The following table gives calculated values of longitudinal speed of sound, Debye temperature and density for 8 crystals that contain titanium. All values were obtained with GFN1-xTB in tblite.

| crystal | longitudinal speed of sound (km/s) | elastic Debye temperature (K) | density (g/cm³) |
|---|---|---|---|
| TiS2 (Fd-3m) | 4.1 | 294.90 | 3.30 |
| TiC (zinc blende) | 7.6 | 465.26 | 4.15 |
| TiSi4GeN8 (F-43m) | 9.2 | 857.60 | 4.38 |
| Ti2CN (P4/mmm) | 9.0 | 772.19 | 5.30 |
| Ti5C2N3 (C2/m) | 8.8 | 748.88 | 5.35 |
| TiVC2 (Imma) | 8.6 | 751.21 | 5.63 |
| HfTi3C2N2 (Pmm2) | 7.0 | 604.44 | 7.83 |
| Hf2Ti5N7 (Immm) | 6.4 | 547.46 | 8.66 |

Within this set, the highest Debye temperature belongs to TiSi4GeN8 (857.60 K), while the lowest Debye temperature is found for TiS2 (294.90 K). Crystals with a higher Debye temperature tend, on the whole, to have a higher longitudinal speed of sound as well.

TiVC2 departs from this tendency. Its Debye temperature is higher than that of Ti5C2N3 (751.21 K against 748.88 K), yet its longitudinal speed of sound is lower (8.6 km/s against 8.8 km/s). Separating out the 5 crystals that contain nitrogen gives a mean Debye temperature of 706.11 K for this group and 503.79 K for the others.